Below are 6 sheets that contain tellurium with their effective electron mass, effective hole mass and minimum direct gap. Each value was calculated in GPAW with local orbitals with PBE+D3(BJ).

\begin{tabular}{lrrrr}
\hline
crystal & form & electron mass (mₑ) & hole mass (mₑ) & minimum direct gap (eV) \\
\hline
GaTe & 4 layers & 0.26 & 1.033 & 0.85 \\
Sb4Te3S3 & 2 layers & 0.13 & 0.373 & 0.39 \\
Bi4Sb2Te6Se3 & single layer & 0.11 & 0.297 & 1.02 \\
Bi2TeSe2 & single layer & 0.10 & 0.716 & 1.38 \\
BiSb3Te2Se4 & 2 layers & 0.10 & 0.266 & 0.54 \\
BiSb3Te4Se2 & 2 layers & 0.09 & 0.292 & 0.51 \\
\hline
\end{tabular}

The effective electron mass is largest for GaTe and smallest for BiSb3Te4Se2. The values are 0.26 mₑ and 0.09 mₑ. As a rule of thumb, a larger effective electron mass comes with a larger effective hole mass in this table. Some crystals do not follow it. One exception is Bi4Sb2Te6Se3. It has a larger effective electron mass than Bi2TeSe2 (0.11 mₑ against 0.10 mₑ), but its effective hole mass is smaller (0.297 mₑ against 0.716 mₑ).